Table of electron affinity, ionisation energy and band gap for films with (010) faces

Consider 8 films with (010) faces. For each of them, electron affinity, ionisation energy and band gap were calculated with PBE, using CP2K, and the results are collected in the table. Before these calculations, all structures were relaxed with a different method, r2SCAN.

```
crystal	crystal structure	film	electron affinity (eV)	ionisation energy (eV)	band gap (eV)
NbAlO4(010)	Pbcn	5.6 Å	3.56	7.4	3.88
YNbO4(010)	Imm2	13.2 Å	2.84	6.6	3.75
ZrHfO4(010)	Pmmn	5.3 Å	2.26	4.8	2.52
MgCd2S3(010)	Imm2	12.2 Å	4.29	6.3	2.04
Al4GaAs5(010)	Cm	4.0 Å	3.74	5.7	1.94
ScInN2(010)	Pmmn	6.9 Å	2.82	4.1	1.27
Sr3P4(010)	Fdd2	12.9 Å	2.30	3.2	0.95
OsP2(010)	Pnnm	5.9 Å	4.89	5.1	0.20
```

The band gap ranges from 0.20 eV for OsP2(010) up to 3.88 eV for NbAlO4(010). If the rows are compared pairwise, the one with the larger band gap usually also has the higher ionisation energy. ZrHfO4(010) runs against this trend. Its band gap is larger than that of Al4GaAs5(010) (2.52 eV against 1.94 eV), yet its ionisation energy is lower (4.8 eV against 5.7 eV). The 3 crystals that contain oxygen have a mean band gap of 3.38 eV. The others average 1.28 eV.